Here we look at 8 crystals of space group P-43m that contain tin. For each one, the table gives the transverse speed of sound and mean nearest-neighbour distance, calculated with PBE using the unnamed code.

| crystal | transverse speed of sound (km/s) | mean nearest-neighbour distance (Å) |
|---|---|---|
| Si7Sn | 4.2 | 2.413 |
| Si3Ge4Sn | 3.3 | 2.472 |
| Ge5Sn3 | 2.4 | 2.597 |
| Zr4NiPd3Sn4 | 2.7 | 2.707 |
| Ge7Sn | 2.7 | 2.534 |
| SiSn3C4 | 4.0 | 2.034 |
| Zr4Ni3PdSn4 | 3.0 | 2.679 |
| Lu3ScAu4Sn4 | 2.0 | 2.854 |

The mean nearest-neighbour distance and the transverse speed of sound tend to move in opposite directions: where the mean nearest-neighbour distance is larger, the transverse speed of sound is mostly lower. The trend is not followed by Zr4NiPd3Sn4 and Ge5Sn3. The mean nearest-neighbour distance of Zr4NiPd3Sn4 is larger (2.707 Å, against 2.597 Å for Ge5Sn3), while the transverse speed of sound of Zr4NiPd3Sn4, at 2.7 km/s, is higher than the 2.4 km/s of Ge5Sn3. The mean nearest-neighbour distance runs from 2.034 Å for SiSn3C4 up to 2.854 Å for Lu3ScAu4Sn4.

A word of caution: whether all of these crystals can be made is not something these calculations can show. Some of them are only on paper.